Listed here are 11 point defects in crystals that contain oxygen together with their maximum shift of a host atom and maximum atomic spin moment. All values were obtained from PBE calculations carried out in VASP.

| crystal | crystal structure | defect | max. shift of a host atom (Å) | max. spin moment of an atom (μB) |
|---|---|---|---|---|
| ZnAl2O4 | spinel | H interstitial, cell of 29 atoms | 0.038 | 0.283 |
| LaGdO3 | P3m1 | La-on-Gd antisite, +1% biaxial strain in the (0001) plane, cell of 30 atoms | 0.064 | 6.774 |
| LiO | P6_3/mmc | Li vacancy (site 2 of 2), cell of 31 atoms | 0.101 | 0.129 |
| Mn3Cd2O8 | P6_3mc | Cd vacancy (6-fold site), cell of 25 atoms | 0.139 | 2.582 |
| LiHO | – | H vacancy, sheet, cell of 23 atoms | 0.158 | 0.683 |
| LiTaO3 | R3c | Ta-on-Li antisite, cell of 40 atoms | 0.178 | 0.699 |
| Sr2VCrO6 | Fm-3m | Sr vacancy, cell of 39 atoms | 0.192 | 2.122 |
| Li16Nb2N8O | R-3 | Li vacancy (next to 6 Li and 4 N), cell of 26 atoms | 0.222 | 0.148 |
| CrO2 | P4_2/mnm | O vacancy, cell of 23 atoms | 0.301 | 2.373 |
| In2Si2O7 | C2/m | Si vacancy, cell of 32 atoms | 0.460 | 0.854 |
| KLiTa2O6 | Pmm2 | Ta vacancy, cell of 29 atoms | 1.924 | 0.410 |

Among these crystals, the Ta vacancy in KLiTa2O6 shows the largest maximum shift of a host atom (1.924 Å), while the H interstitial in ZnAl2O4 shows the smallest (0.038 Å). The maximum atomic spin moment and the maximum shift of a host atom of these crystals show no evident connection.